## Calculated volume per atom and density for crystals that contain oxygen

The table lists the volume per atom and density of 11 crystals that contain oxygen, calculated with PBE in VASP. Mean atomic mass comes from the formula, not from the calculations.

| crystal | volume per atom (Å³) | mean atomic mass (u) | density (g/cm³) |
|---|---|---|---|
| TiNbW2O8 (Cmm2) | 11.406 | 53.04 | 7.72 |
| Hf2TiVO8 (P-42m) | 10.522 | 48.65 | 7.68 |
| ZnAlTlO4 (R3m) | 12.223 | 51.53 | 7.00 |
| Tl6SbPO6 (Cm) | 25.048 | 105.36 | 6.98 |
| GaInO3 (I4/mcm) | 11.324 | 46.51 | 6.82 |
| BaTi2PbO6 (Amm2) | 13.301 | 53.63 | 6.69 |
| La2ScInO6 (P4/mmm) | 14.040 | 53.36 | 6.31 |
| CoAsO3 (P4mm) | 10.861 | 36.37 | 5.56 |
| BaSb2O6 (P-31m) | 16.425 | 52.98 | 5.36 |
| Ti2MnNiO6 (R3) | 10.554 | 30.54 | 4.80 |
| Na2VFeO4 (C2/m) | 10.688 | 27.10 | 4.21 |

The largest volume per atom belongs to Tl6SbPO6, the smallest to Hf2TiVO8. Where the mean atomic mass is higher, the volume per atom is mostly larger as well. One exception: Hf2TiVO8 has a higher mean atomic mass than CoAsO3 (48.65 u against 36.37 u), while its volume per atom is smaller (10.522 Å³ against 10.861 Å³).